### Computed density, density of states near the Fermi level and formation energy of crystals of four elements

This table gives the density, density of states near the Fermi level and formation energy of 9 crystals of four elements. The values come from PBE calculations run in VASP.

```
crystal             density (g/cm³)  DOS within 0.2 eV of the Fermi level (states/eV per atom)  formation energy (eV/atom)
PdPtSbAs (P3m1)               10.47                                                      0.555                     -0.3403
CoCuSnBi (P3m1)                9.67                                                      0.681                      0.0783
NbMo2CN2 (P3m1)                8.52                                                      0.332                     -0.5168
TiCrPb2O6 (P4/mmm)             8.38                                                      0.315                     -1.9131
Li2ScTaCo4 (R-3m)              7.72                                                      0.743                     -0.0076
Ca2InAuO4 (P4/mmm)             6.43                                                      0.154                     -1.6107
Zr2TiNbSi4 (Pmmm)              5.42                                                      0.527                     -0.4818
Sr2Ru2N3F3 (Fmm2)              4.28                                                      0.188                     -1.3092
CaCoCO2 (P4/mmm)               4.27                                                      0.625                     -0.6359
```

As a rule, a higher formation energy comes with a higher density of states near the Fermi level. The trend is clear but not strict. Zr2TiNbSi4 and CaCoCO2 go against this tendency. Zr2TiNbSi4 has the higher formation energy of the two (-0.4818 eV/atom against -0.6359 eV/atom). Yet its density of states near the Fermi level is lower (0.527 states/eV per atom against 0.625 states/eV per atom).